**Calculated volume per atom, density and minimum direct gap of crystals of three elements**

The volume per atom, density and minimum direct gap of 10 crystals of three elements were calculated with LDA, using SIESTA 5.4.2, and are collected in the table. The mean atomic mass is not a calculated result. It follows from the formula.

```
crystal            volume per atom (Å³)  density (g/cm³)  mean atomic mass (u)  minimum direct gap (eV)
HfTiO4 (P2_12_12)                 10.83            7.423                 48.39                      2.8
ZrHfSe4 (P-4m2)                   22.82            7.101                 97.60                      0.3
Mo2Se3S (P3m1)                    18.83            6.775                 76.81                      1.3
Zn6TeSe5 (P3m1)                   22.55            5.614                 76.23                      0.6
MgZnO2 (R-3m)                      9.24            5.466                 30.42                      3.2
SrZrO2 (R3m)                      18.15            4.823                 52.71                      0.7
YNbO4 (C2/m)                      14.83            4.588                 40.97                      3.8
RbYS2 (R-3m)                      25.59            3.869                 59.62                      2.6
LiAsO2 (P3m1)                     12.68            3.728                 28.46                      2.0
Li7NbO6 (R3)                       8.93            3.153                 16.96                      4.0
```

On the whole, the volume per atom is larger where the mean atomic mass is higher. The tendency does not hold for Mo2Se3S and RbYS2. Although Mo2Se3S has the higher mean atomic mass of the two (76.81 u, 59.62 u), its volume per atom of 18.83 Å³ is smaller than the 25.59 Å³ of RbYS2. Splitting the table, the 6 crystals that contain oxygen average 12.44 Å³ in volume per atom, while the others average 22.45 Å³. The largest volume per atom belongs to RbYS2 (25.59 Å³) and the smallest to Li7NbO6 (8.93 Å³).